# Table of static permittivity and refractive index for crystals that contain chlorine

The table below lists the static permittivity and refractive index of 9 crystals that contain chlorine, calculated with PBEsol in VASP 6.6.1.

| crystal | static relative permittivity | long-wavelength refractive index |
|---|---|---|
| LiAgCl2 (Pmmn) | 18.2 | 2.019 |
| AcClO (P4/nmm) | 13.6 | 2.040 |
| Cs3Sb2Cl9 (P321) | 11.7 | 1.942 |
| Cs2YAgCl6 (Fm-3m) | 11.1 | 1.821 |
| Ca6As3Br2Cl (P31m) | 9.8 | 2.296 |
| CsRb3Cl4 (Im-3m) | 8.6 | 1.675 |
| CsHClF (Ima2) | 6.6 | 1.540 |
| Na3BrCl2 (I4/mmm) | 6.4 | 1.641 |
| Li2HSeCl (Imma) | 5.3 | 1.738 |

If you compare the refractive index and the static permittivity column, you will see that a higher refractive index mostly goes with a higher static permittivity. Not every pair fits. Take Ca6As3Br2Cl (refractive index 2.296, static permittivity 9.8) and LiAgCl2 (refractive index 2.019, static permittivity 18.2): Ca6As3Br2Cl has the higher refractive index, yet its static permittivity is lower. The refractive index ranges from 1.540 for CsHClF to 2.296 for Ca6As3Br2Cl.